Crystals with the Heusler structure that contain iridium: calculated lattice parameter a and formation energy

Below we give the lattice parameter a and formation energy for 8 crystals with the Heusler structure that contain iridium, as calculated with PET-OMat-S in UPET.

| crystal | a (Å) | formation energy (eV/atom) |
|---|---|---|
| LiIn2Ir | 6.54 | −0.33 |
| TaAgIr2 | 6.35 | −0.17 |
| FeIr2Sn | 6.30 | 0.06 |
| LiGa2Ir | 6.10 | −0.50 |
| LiAl2Ir | 6.04 | −0.74 |
| NbCo2Ir | 6.00 | −0.02 |
| GaCu2Ir | 5.97 | 0.02 |
| Al2CoIr | 5.89 | −0.79 |

We find no clear trend linking the formation energy to the lattice parameter a across these crystals. FeIr2Sn has the highest formation energy in the table (0.06 eV/atom), and Al2CoIr has the lowest formation energy (−0.79 eV/atom). In the series LiAl2Ir −0.74 eV/atom, LiGa2Ir −0.50 eV/atom, LiIn2Ir −0.33 eV/atom, one element moves down its group of the periodic table, and the formation energy increases with every step.